Computed bulk modulus and maximum zone-centre phonon frequency without LO shift across crystals that contain aluminium

Here you will find 8 crystals that contain aluminium together with their bulk modulus and maximum zone-centre phonon frequency without LO shift. Every value comes from a PBE calculation run in Quantum ESPRESSO.

```json
[
  {"crystal": "Al2O3", "structure": "R-3c", "bulk modulus (GPa)": 234.3, "max. phonon at Γ, no LO shift (cm⁻¹)": 718.26},
  {"crystal": "ScAlInN3", "structure": "P3m1", "bulk modulus (GPa)": 197.1, "max. phonon at Γ, no LO shift (cm⁻¹)": 646.80},
  {"crystal": "InAlN2", "structure": "P-4m2", "bulk modulus (GPa)": 154.0, "max. phonon at Γ, no LO shift (cm⁻¹)": 612.89},
  {"crystal": "YAlN2", "structure": "P-6m2", "bulk modulus (GPa)": 143.4, "max. phonon at Γ, no LO shift (cm⁻¹)": 633.11},
  {"crystal": "Al5As3P2", "structure": "R3m", "bulk modulus (GPa)": 72.9, "max. phonon at Γ, no LO shift (cm⁻¹)": 441.37},
  {"crystal": "Al3SbAsP", "structure": "P3m1", "bulk modulus (GPa)": 63.2, "max. phonon at Γ, no LO shift (cm⁻¹)": 407.16},
  {"crystal": "AlGa2Sb3", "structure": "Imm2", "bulk modulus (GPa)": 48.4, "max. phonon at Γ, no LO shift (cm⁻¹)": 301.12},
  {"crystal": "Al2BiAs", "structure": "P-4m2", "bulk modulus (GPa)": 47.3, "max. phonon at Γ, no LO shift (cm⁻¹)": 316.16}
]
```

There is a general trend in the table for the maximum zone-centre phonon frequency without LO shift to be higher where the bulk modulus is higher. The trend does not hold for InAlN2 and YAlN2. InAlN2 has a higher bulk modulus than YAlN2 (154.0 GPa and 143.4 GPa). Its maximum zone-centre phonon frequency without LO shift of 612.89 cm⁻¹ is still lower than the 633.11 cm⁻¹ of YAlN2. The 3 crystals that contain arsenic have a mean bulk modulus of 61.1 GPa. The others average 155.4 GPa.